Electron affinity and band gap of films that contain sulfur

Here are the calculated electron affinity and band gap of 12 films that contain sulfur. Method: LDA, run in SIESTA. All crystal structures had been relaxed with r2SCAN before these calculations.

```
crystal               crystal structure    film  electron affinity (eV)  band gap (eV)
Zr2HfS6(11-20)                    P-3m1   9.4 Å                     5.1            0.2
Mg2SeS(110)                      P4/mmm   8.0 Å                     3.5            2.1
MgPb3S4(10-10)                     R-3m   5.8 Å                     4.6            0.3
Mg3HgSe2S2(11-20)                  P3m1   8.3 Å                     3.9            2.2
SnPb4S5(010)                       Immm   8.7 Å                     3.7            0.7
CdHgSeS(11-20)                     P3m1   6.4 Å                     4.4            1.7
Sr2SeS(110)                      P4/mmm  12.4 Å                     1.9            2.5
Zn2CdHg3Se3S3(10-10)               P31m  18.5 Å                     4.8            0.8
CuSiAsS(11-20)                      R3m   3.8 Å                     4.2            1.3
Ga2SeS(110)                      Pmn2_1  10.4 Å                     4.3            1.4
MgZn4S5(100)                       Imm2   5.7 Å                     3.5            2.8
Li3AlGa2Se3S3(010)                   Cm   5.5 Å                     3.6            1.5
```

Of all crystals here, Zr2HfS6(11-20) has the largest electron affinity (5.1 eV) and Sr2SeS(110) the smallest electron affinity (1.9 eV). In most cases, the crystal with the larger band gap has the smaller electron affinity. CdHgSeS(11-20) is an exception. Its band gap is larger than that of SnPb4S5(010) (1.7 eV against 0.7 eV), but its electron affinity is larger (4.4 eV against 3.7 eV). A further case is Mg3HgSe2S2(11-20) against Li3AlGa2Se3S3(010). With 2.2 eV, Mg3HgSe2S2(11-20)'s band gap is larger than the 1.5 eV of Li3AlGa2Se3S3(010). Even so, Mg3HgSe2S2(11-20)'s electron affinity of 3.9 eV is larger than the 3.6 eV of Li3AlGa2Se3S3(010).